Calculated density and lattice parameter a for crystals of space group R3c that contain oxygen

The table below lists the density and lattice parameter a of 7 crystals of space group R3c that contain oxygen, calculated with PET-OMat-S in UPET. Mean atomic masses are also listed. They follow from the formula of each crystal rather than from the calculations.

| crystal | mean atomic mass (u) | density (g/cm³) | a (Å) |
|---|---|---|---|
| CrInO3 | 43.0 | 6.18 | 5.338 |
| NaTaO3 | 50.4 | 6.84 | 5.551 |
| TiFeO3 | 30.3 | 4.63 | 5.196 |
| CrCoO3 | 31.8 | 5.60 | 4.939 |
| GaBiO3 | 65.3 | 8.60 | 5.595 |
| VFeO3 | 31.0 | 4.88 | 5.157 |
| ZnSnO3 | 46.4 | 6.56 | 5.352 |

Ordering the crystals by lattice parameter a shows that the mean atomic mass mostly follows. Those with a larger lattice parameter a usually have a higher mean atomic mass. Against this tendency, TiFeO3 has a larger lattice parameter a than CrCoO3 (5.196 Å and 4.939 Å) but a lower mean atomic mass (30.3 u and 31.8 u). The largest lattice parameter a in the table belongs to GaBiO3 (5.595 Å), whereas the smallest lattice parameter a is found for CrCoO3 (4.939 Å).